Density, lattice parameter a and maximum zone-centre phonon frequency without LO shift across crystals of the CsCl type

This page collects the calculated density, lattice parameter a and maximum zone-centre phonon frequency without LO shift of 11 crystals of the CsCl type, obtained with PET-OMAD-S in UPET.

<table>
<tr><th>crystal</th><th>density (g/cm³)</th><th>a (Å)</th><th>max. phonon at Γ, no LO shift (cm⁻¹)</th></tr>
<tr><td>SrTl</td><td>7.42</td><td>4.0277</td><td>90.28</td></tr>
<tr><td>CaHg</td><td>7.77</td><td>3.7184</td><td>129.95</td></tr>
<tr><td>YIn</td><td>6.65</td><td>3.7051</td><td>134.12</td></tr>
<tr><td>WMo</td><td>14.99</td><td>3.1415</td><td>179.83</td></tr>
<tr><td>CuIr</td><td>16.77</td><td>2.9366</td><td>244.81</td></tr>
<tr><td>AlRh</td><td>8.24</td><td>2.9697</td><td>281.10</td></tr>
<tr><td>ScAl</td><td>3.19</td><td>3.3441</td><td>292.52</td></tr>
<tr><td>LiMg</td><td>1.31</td><td>3.4084</td><td>321.57</td></tr>
<tr><td>FeSi</td><td>6.83</td><td>2.7327</td><td>323.80</td></tr>
<tr><td>AlCo</td><td>6.35</td><td>2.8221</td><td>335.52</td></tr>
<tr><td>LiAu</td><td>11.84</td><td>3.0580</td><td>355.37</td></tr>
</table>

The maximum zone-centre phonon frequency without LO shift ranges from 90.28 cm⁻¹ for SrTl to 355.37 cm⁻¹ for LiAu. Crystals with a higher maximum zone-centre phonon frequency without LO shift mostly have a smaller lattice parameter a. Not all crystals follow this. LiMg has a higher maximum zone-centre phonon frequency without LO shift than CuIr (321.57 cm⁻¹ against 244.81 cm⁻¹) but a larger lattice parameter a (3.4084 Å against 2.9366 Å).